Summary: effective hole mass, density and lattice parameter c of crystals of space group P-6

For 6 crystals of space group P-6 I computed the effective hole mass, density and lattice parameter c with PBE in the unnamed code. The table gives the results.

```
crystal    hole mass (mₑ)  density (g/cm³)  c (Å)
Hf3Si3N8              3.0             6.32   3.17
Ti3Si3N8              1.8             3.27   3.05
Hf3Ge3N8              1.3             6.84   3.28
Sc3V3N8               1.3             3.23   3.31
Zr3Sn3N8              1.2             5.06   3.50
CaHgGeSe3             0.9             4.68   4.43
```

The lattice parameter c and the effective hole mass tend to run against each other: a larger lattice parameter c mostly comes with a smaller effective hole mass. An exception to this tendency: Hf3Si3N8 has a lattice parameter c of 3.17 Å, above the 3.05 Å of Ti3Si3N8, but its effective hole mass (3.0 mₑ) is larger than that of Ti3Si3N8 (1.8 mₑ). The effective hole mass ranges from 0.9 mₑ for CaHgGeSe3 to 3.0 mₑ for Hf3Si3N8.